Distance to the site's neighbours and change in volume per atom in vanadium-doped crystals that contain oxygen, calculated values

The distance to the site's neighbours and change in volume per atom of 10 vanadium-doped crystals that contain oxygen are given below. Each value is a calculated result. The calculations used MACE-MPA-0+D3(BJ) in MACE.

| crystal | crystal structure | defect | mean distance to neighbours (Å) | change in volume (%) |
|---|---|---|---|---|
| Sr2SnO4 | Cmce | V-doped, cell of 28 atoms | 1.9587 | -2.81 |
| HfGeO4 | Pmn2_1 | V-doped, cell of 24 atoms | 1.9633 | -2.50 |
| Cd2GeSn2O8 | C2/m | V-doped, cell of 26 atoms | 1.9841 | -2.14 |
| BaZrO3 | cubic perovskite | V-doped, cell of 40 atoms | 2.0184 | -2.04 |
| BaSnO3 | cubic perovskite | V-doped, cell of 40 atoms | 1.9548 | -1.84 |
| Zr2TiSiO8 | I-4m2 | V-doped, cell of 36 atoms | 2.2023 | -1.75 |
| Ba2SnO4 | I4/mmm | V-doped, cell of 35 atoms | 1.9945 | -1.53 |
| Al2O3 | R-3c | V-doped, cell of 40 atoms | 2.0111 | 1.46 |
| Li2Si2O5 | Ccc2 | V-doped, cell of 36 atoms | 1.8204 | 2.48 |
| Li2NbCo3O8 | P6_3mc | V-doped, cell of 28 atoms | 1.9338 | 6.13 |

Of all crystals here, V-doped Li2NbCo3O8 has the largest change in volume per atom. Its value is 6.13 %. The smallest change in volume per atom is that of V-doped Sr2SnO4, at -2.81 %. No clear link between the change in volume per atom and the distance to the site's neighbours appears in this table. The 4 crystals that contain tin have a mean change in volume per atom of -2.08 %. The remaining crystals average 0.63 %.